Values of lattice parameter a, density and density of states near the Fermi level for a set of crystals of space group R3m

Each row of the table is one of 10 crystals of space group R3m. The lattice parameter a, density and density of states near the Fermi level are given for each. The calculations used PBE+D3(BJ) and were run in GPAW.

| crystal | a (Å) | density (g/cm³) | DOS within 0.2 eV of the Fermi level (states/eV per atom) |
|---|---|---|---|
| CdSnS3 | 3.844 | 5.04 | 0.241 |
| AlAuSeS | 4.104 | 5.98 | 0.129 |
| TaPC2 | 3.038 | 8.47 | 0.728 |
| TaAsCl | 3.103 | 8.38 | 0.518 |
| ReTeSe | 3.298 | 10.23 | 0.771 |
| GaTlTeSe | 4.084 | 6.76 | 0.094 |
| BeSiTeC | 3.430 | 4.59 | 0.194 |
| HfTeS | 3.665 | 7.37 | 0.337 |
| NiPtSe2 | 3.641 | 9.68 | 0.563 |
| TiTeSe | 3.549 | 5.96 | 0.530 |

Start with the extremes. ReTeSe has the highest density of states near the Fermi level in the table, at 0.771 states/eV per atom. GaTlTeSe has the lowest, at 0.094 states/eV per atom. A rough rule holds in this set. A higher density of states near the Fermi level tends to come with a smaller lattice parameter a. Treat it as a tendency only. Here is a case that breaks the rule. HfTeS has a density of states near the Fermi level of 0.337 states/eV per atom, BeSiTeC one of 0.194 states/eV per atom. So the density of states near the Fermi level is higher for HfTeS. Its lattice parameter a is 3.665 Å, though, and that is larger than 3.430 Å for BeSiTeC.